Listed here are 7 point defects in crystals that contain selenium together with their defect formation energy and outward shift of the neighbours. The values were computed with MACE-MPA-0 in MACE.

```
crystal      crystal structure                                                       defect  defect formation energy (eV)  mean outward shift of neighbours (Å)
Pt3Te5Se                    R3            Se-on-Te antisite (site 1 of 3), cell of 36 atoms                          0.17                                   0.0
Cu3Se2                 P-42_1m                   Cu vacancy (8-fold site), cell of 29 atoms                          0.23                                   0.0
Pb4TeSeS2                  R3m                   Pb vacancy (next to 6 S), cell of 31 atoms                          1.57                                   0.1
Mg3Zn3SeS5                P3m1                   Zn vacancy (site 2 of 3), cell of 47 atoms                          3.71                                   0.1
Zn5Cd3Se4S4                 Cm            Zn-on-Cd antisite (site 1 of 3), cell of 32 atoms                         −0.25                                  −0.1
ZrTiTe2Se2                   –  Te vacancy (next to 2 Ti and 1 Zr), sheet, cell of 35 atoms                          1.11                                   0.3
InBiSe3                      –                          Bi vacancy, sheet, cell of 19 atoms                          2.19                                   0.4
```

A higher defect formation energy mostly goes together with a larger outward shift of the neighbours in this table. One departure from this concerns the Zn vacancy in Mg3Zn3SeS5 and the Te vacancy in ZrTiTe2Se2. Although the defect formation energy of the Zn vacancy in Mg3Zn3SeS5 is higher, at 3.71 eV against 1.11 eV, its outward shift of the neighbours is smaller, at 0.1 Å against 0.3 Å. Of all entries, the Bi vacancy in InBiSe3 has the largest outward shift of the neighbours (0.4 Å) and the Zn-on-Cd antisite in Zn5Cd3Se4S4 the smallest (−0.1 Å). All defects are taken as neutral. Their energies are given for exchange of atoms with the pure elements.